For 8 point defects in crystals that contain hafnium, the table gives outward shift of the neighbours, defect formation energy and maximum shift of a host atom as calculated with PET-OMAD-S in UPET 0.3.1.

```
crystal      crystal structure                                                            defect  mean outward shift of neighbours (Å)  defect formation energy (eV)  max. shift of a host atom (Å)
Hf4C3N                    R-3m                                       N vacancy, cell of 31 atoms                                 0.041                         3.988                            0.0
Zr3HfIn6Au6              I-42m  In vacancy (next to 6 Au, 1 Hf, 2 In and 3 Zr), cell of 31 atoms                                −0.072                         1.499                            0.3
HfSn3S8                   R-3m                 Sn-on-S antisite (next to 3 Sn), cell of 24 atoms                                 0.010                         0.774                            0.4
HfGe2                     Cmcm                        Ge vacancy (8-fold site), cell of 29 atoms                                −0.066                         0.250                            0.2
Zr2Hf2MoC5                R-3m                                      Hf vacancy, cell of 29 atoms                                 0.070                         7.919                            0.2
Hf3TiC2N2                 P4mm         C-on-N antisite (next to 5 Hf and 1 Ti), cell of 32 atoms                                −0.017                         1.867                            0.0
HfAl3                   I4/mmm                                      Hf vacancy, cell of 31 atoms                                −0.058                         2.147                            0.1
Hf4Al3                  P6/mmm                       Hf vacancy (15-fold site), cell of 27 atoms                                 0.025                         2.659                            0.1
```

The Hf vacancy in Zr2Hf2MoC5 shows the highest defect formation energy here (7.919 eV), the Ge vacancy in HfGe2 the lowest (0.250 eV). Crystals with a larger outward shift of the neighbours mostly have a higher defect formation energy as well, though not without exceptions.

Against the trend, the defect formation energy of the Sn-on-S antisite in HfSn3S8 (0.774 eV) is lower than that of the Hf vacancy in HfAl3 (2.147 eV), even though the outward shift of the neighbours of the Sn-on-S antisite in HfSn3S8 is larger, 0.010 Å against −0.058 Å. For the 3 crystals that contain carbon, the mean defect formation energy comes to 4.591 eV. The other crystals give a mean of 1.466 eV.